## A table of crystals of two elements with their volume per atom and density

Below are the volume per atom and density of 19 crystals of two elements. We calculated them with PBEsol, using the unnamed code. One column is different: the mean atomic mass is taken from the formula, not from the calculations.

\begin{tabular}{lrrrr}
\hline
crystal & structure & mean atomic mass (u) & volume per atom (Å³) & density (g/cm³) \\
\hline
CaC6 & R-3m & 16.0 & 10.26 & 2.59 \\
CoO & wurtzite & 37.5 & 10.60 & 5.87 \\
TaO2 & rutile & 71.0 & 11.65 & 10.12 \\
SiO2 & P6\_422 & 20.0 & 13.80 & 2.41 \\
Cu3Sn & Fm-3m & 77.3 & 13.88 & 9.25 \\
MgRe3 & Fm-3m & 145.7 & 14.65 & 16.52 \\
Zr2C & I4/mcm & 64.8 & 14.74 & 7.30 \\
SrCo3 & Pmm2 & 66.1 & 14.95 & 7.34 \\
TiAl2 & Fddd & 33.9 & 16.23 & 3.47 \\
MoS2 & C2/m & 53.4 & 17.86 & 4.96 \\
ReP & zinc blende & 108.6 & 18.18 & 9.92 \\
Si7Ge & R3m & 33.7 & 20.41 & 2.74 \\
LaNb2 & cubic Laves & 108.2 & 22.11 & 8.13 \\
SnSe & Pnma & 98.8 & 25.93 & 6.33 \\
HgTe & P4mm & 164.1 & 27.09 & 10.06 \\
BaS & Pmm2 & 84.7 & 27.17 & 5.18 \\
InAs & I-4m2 & 94.9 & 27.65 & 5.70 \\
KAg & CsCl type & 73.5 & 31.63 & 3.86 \\
PbI2 & 2H-MoS2 type & 153.7 & 37.85 & 6.74 \\
\hline
\end{tabular}

Here density and mean atomic mass mostly rise together. A higher density usually comes with a higher mean atomic mass. TaO2 and PbI2 break the pattern. With 10.12 g/cm³ against 6.74 g/cm³, TaO2 has the higher density. Its mean atomic mass of 71.0 u is lower than the 153.7 u of PbI2. PbI2 has the heavier atoms, yet it is the less dense of the two. The reason is space. Its volume per atom is 37.85 Å³, against 11.65 Å³ for TaO2. Density is mean atomic mass over volume per atom, so this settles it. Likewise, compare Zr2C with BaS. With 7.30 g/cm³, Zr2C has the higher density, while BaS has 5.18 g/cm³. Still, the mean atomic mass of Zr2C is lower: 64.8 u, whereas BaS has 84.7 u. Density is mean atomic mass divided by volume per atom. For BaS the volume per atom is 27.17 Å³, and for Zr2C it is 14.74 Å³. So BaS is less dense, even with its heavier atoms. MgRe3 has the highest density in the table, at 16.52 g/cm³. SiO2 has the lowest density, at 2.41 g/cm³. TaO2 has a density of 10.12 g/cm³, and HgTe one of 10.06 g/cm³. That is nearly the same. Yet the mean atomic mass is 71.0 u for TaO2 and 164.1 u for HgTe.